The table lists density and lattice parameter a for 7 crystals of space group R-3m that contain platinum. All values were calculated with SCAN in VASP 6.6.1.

| crystal | density (g/cm³) | a (Å) |
|---|---|---|
| CoPt | 16.26 | 2.6537 |
| PtRh | 17.47 | 2.7169 |
| PtIr | 22.68 | 2.7317 |
| CoPtO2 | 11.72 | 2.8105 |
| CoPt3Si8 | 8.12 | 3.9658 |
| CoNi6Pt | 11.27 | 3.9795 |
| Al2Ni5Pt | 9.81 | 4.0115 |

Where the density is higher, the lattice parameter a is usually smaller. Against this trend, the lattice parameter a of PtIr (2.7317 Å) is larger than that of CoPt (2.6537 Å), even though the density of PtIr (22.68 g/cm³) is higher than that of CoPt (16.26 g/cm³). The lattice parameter a ranges from 2.6537 Å for CoPt to 4.0115 Å for Al2Ni5Pt.